Crystals that contain sulfur: band gap, density and formation energy

This update covers 13 crystals that contain sulfur, with the band gap, density and formation energy of each calculated with r2SCAN in VASP 6.6.1.

| crystal | structure | band gap (eV) | density (g/cm³) | formation energy (eV/atom) |
|---|---|---|---|---|
| Mg3PbS4 | Pm-3m | 0.000 | 4.159 | -1.2565 |
| ZrTi2SnS8 | C2/m | 0.000 | 3.550 | -1.2716 |
| KScPb2S6 | Amm2 | 0.892 | 3.671 | -0.8121 |
| Zn6TeS5 | P31m | 2.312 | 4.503 | -0.8829 |
| Sn2Pb2Se3S | I4/mmm | 0.000 | 6.887 | -0.5341 |
| In2CdSe2S2 | C2 | 1.659 | 4.817 | -0.7511 |
| Pd4Se5S3 | R3 | 0.000 | 6.619 | -0.2695 |
| Y2S3 | P-3m1 | 2.169 | 3.874 | -2.3051 |
| Ti2WMoSe2S2 | P3m1 | 0.000 | 7.939 | -0.6654 |
| ZnCd2HgS4 | Cm | 1.210 | 5.350 | -0.6790 |
| CaTe4S | Cmcm | 0.000 | 4.369 | -0.4161 |
| SnPbSeS | P4/mmm | 0.000 | 6.707 | -0.5284 |
| NiS | R3m | 0.000 | 5.550 | -0.4671 |

As a rough rule here, the higher the formation energy, the higher the density. Compare CaTe4S with Ti2WMoSe2S2. The formation energy is higher for CaTe4S (-0.4161 eV/atom against -0.6654 eV/atom), but the density of CaTe4S is lower (4.369 g/cm³ against 7.939 g/cm³). At the top end of the density column is Ti2WMoSe2S2 (7.939 g/cm³), and at the bottom end is ZrTi2SnS8 (3.550 g/cm³). The mean density is 6.594 g/cm³ among the 5 crystals that contain selenium and 4.378 g/cm³ among those that don't.

Keep in mind that these results say nothing about whether every crystal here can actually be made. Some exist only on paper.